This table collects calculated volume per atom, elastic constant C13 and elastic constant C12 for 16 crystals that contain copper, obtained with SevenNet-l3i5 in SevenNet 0.13.0.

| crystal | volume per atom (Å³) | C13 (GPa) | C12 (GPa) |
|---|---|---|---|
| Co3Ni3Cu2 (P4mm) | 11.072 | 180.25 | 190.76 |
| Co5CuRu (P-6m2) | 11.667 | 120.85 | 181.17 |
| Ti2Al5Cu2Rh5 (P4mm) | 13.943 | 171.04 | 175.41 |
| Co3Cu5 (P-6m2) | 12.392 | 87.91 | 169.29 |
| CoNi2Cu2 (R3m) | 11.294 | 136.35 | 165.01 |
| ZnCuO2 (I4_1/amd) | 9.830 | 163.37 | 146.53 |
| Al5Cu3Ru2 (P4/mmm) | 13.384 | 113.15 | 136.55 |
| Zn3Cu2O5 (R3m) | 12.132 | 99.06 | 121.48 |
| Cu5Sn3 (P-6m2) | 17.082 | 66.31 | 113.71 |
| Co6Cu (R-3m) | 11.065 | 67.16 | 112.04 |
| CdCu2SiO4 (P-3m1) | 12.220 | 121.35 | 94.64 |
| LiCu3O2 (R-3m) | 13.042 | 74.75 | 86.07 |
| Ti2Al8NiCu (P4/mmm) | 17.750 | 74.17 | 80.18 |
| Al4CuRu (R-3m) | 16.890 | 74.83 | 76.02 |
| Cu3AuSn4 (P-3m1) | 20.348 | 58.47 | 69.03 |
| LaTa2CuO7 (I-4m2) | 13.640 | 77.88 | 43.33 |

Of all entries, Co3Ni3Cu2 has the highest elastic constant C12 (190.76 GPa) and LaTa2CuO7 the lowest elastic constant C12 (43.33 GPa). The elastic constant C13 and the elastic constant C12 tend to rise together across the table. Compared with Cu5Sn3, LaTa2CuO7 goes against the tendency. Its elastic constant C13 is higher (77.88 GPa against 66.31 GPa), but its elastic constant C12 is lower (43.33 GPa against 113.71 GPa). Another exception concerns CdCu2SiO4 and Co3Cu5. The elastic constant C13 of CdCu2SiO4 is higher (121.35 GPa against 87.91 GPa), but its elastic constant C12 is lower (94.64 GPa against 169.29 GPa for Co3Cu5). Crystals that contain cobalt, 5 in number, have a mean elastic constant C12 of 163.65 GPa, while the rest average 103.90 GPa. A similar elastic constant C13 does not imply a similar elastic constant C12: Co5CuRu and CdCu2SiO4 have elastic constants C13 of 120.85 GPa and 121.35 GPa but elastic constants C12 of 181.17 GPa and 94.64 GPa.